**Computed electron affinity and band gap for films that contain arsenic**

Calculations with LDA, run in CP2K 2026.2, provide the electron affinity and band gap of the 13 films that contain arsenic below. The geometries rest on a prior relaxation with PBE, a different method from the one used for the values.

```
crystal              crystal structure    film  electron affinity (eV)  band gap (eV)
AlGaIn3As3N2(010)                   Cm   3.9 Å                     3.8            1.7
GaInAs2(010)                        Cm   4.2 Å                     3.8            1.4
Ga5AsP4(100)                      Imm2   3.9 Å                     3.9            1.8
NaAlAsI(110)                      Fmmm   5.9 Å                     3.9            0.7
Al2GaIn2As5(11-20)                 R3m   8.4 Å                     4.1            1.1
Ga3As2P(010)                      Imm2  12.0 Å                     4.1            0.9
Al2Ga3Sb3As2(11-20)                R3m   8.5 Å                     4.1            0.8
Ga2In3As5(100)                   I-4m2   4.3 Å                     4.1            1.0
AlGa5As6(010)                       Cm  12.2 Å                     4.2            0.9
Al4GaAs5(11-20)                    R3m   8.1 Å                     4.2            1.1
BAs(110)                   zinc blende  10.2 Å                     4.8            0.5
Al2Ga2AsP3(11-20)                  R3m   5.9 Å                     5.2            0.4
Al2AsP(100)                      P-4m2   6.0 Å                     5.2            0.3
```

Of all entries, Ga5AsP4(100) has the largest band gap (1.8 eV) and Al2AsP(100) the smallest band gap (0.3 eV). As a rule, the electron affinity is smaller where the band gap is larger, with some exceptions. Compared with NaAlAsI(110), Al4GaAs5(11-20) has a larger band gap (1.1 eV against 0.7 eV) and still an electron affinity that is larger (4.2 eV against 3.9 eV). The 10 crystals that contain gallium have a mean band gap of 1.1 eV, the others a mean of 0.5 eV.